# Density, mean nearest-neighbour distance, band gap and formation energy of crystals that contain selenium, a worked exercise

The density, mean nearest-neighbour distance, band gap and formation energy of 7 crystals that contain selenium appear in the table that follows. They come from calculations with PBE+D3, carried out in CP2K 2026.2.

```
crystal,density (g/cm³),mean nearest-neighbour distance (Å),band gap (eV),formation energy (eV/atom)
Ag2TeSe (R-3m),7.898,2.7787,0.000,-0.0392
In2Se3 (R-3m),6.005,2.7374,0.000,-0.5352
BaSe2 (C2/c),4.943,2.7243,0.615,-1.4047
ZnCd3SeS3 (Amm2),4.832,2.4585,1.044,-0.7298
Zn2Cd2SeS3 (Pm),4.749,2.4201,0.897,-0.7525
MgSbSe3 (R-3),4.694,2.5880,0.803,-0.4630
KInSe2 (I-42d),4.016,2.7785,1.217,-0.9552
```

Crystals with a higher density tend, on the whole, to have a smaller band gap. Compare ZnCd3SeS3 with MgSbSe3. The density of ZnCd3SeS3 is higher (4.832 g/cm³ against 4.694 g/cm³), while its band gap is larger (1.044 eV against 0.803 eV).